This brief covers 8 crystals that contain titanium. Their minimum direct gap, effective electron mass and effective hole mass, as listed in the table, were calculated with GLLB-SC in GPAW. The crystal structures had been relaxed beforehand with PBE.

| crystal | minimum direct gap (eV) | electron mass (mₑ) | hole mass (mₑ) |
|---|---|---|---|
| Ti3PtS8 (R-3m) | 0.683 | 0.414 | 0.4 |
| BaTiH2Se2 (Pmm2) | 1.174 | 0.726 | 0.4 |
| BaTiH2S2 (Pmm2) | 1.268 | 0.619 | 0.4 |
| TiTl2CdTe4 (I-42m) | 2.058 | 0.354 | 0.8 |
| TiSi5C6 (P3m1) | 2.117 | 0.644 | 0.9 |
| Mg2ZrTiS6 (R3) | 2.365 | 1.566 | 0.7 |
| HfTi2GeO8 (Imm2) | 3.503 | 1.046 | 2.5 |
| TiSn3O8 (Immm) | 3.922 | 0.344 | 2.0 |

In terms of effective electron mass, Mg2ZrTiS6 (1.566 mₑ) and TiSn3O8 (0.344 mₑ) mark the two ends of the range. The minimum direct gap and the effective electron mass of these crystals do not appear to be related in any systematic way.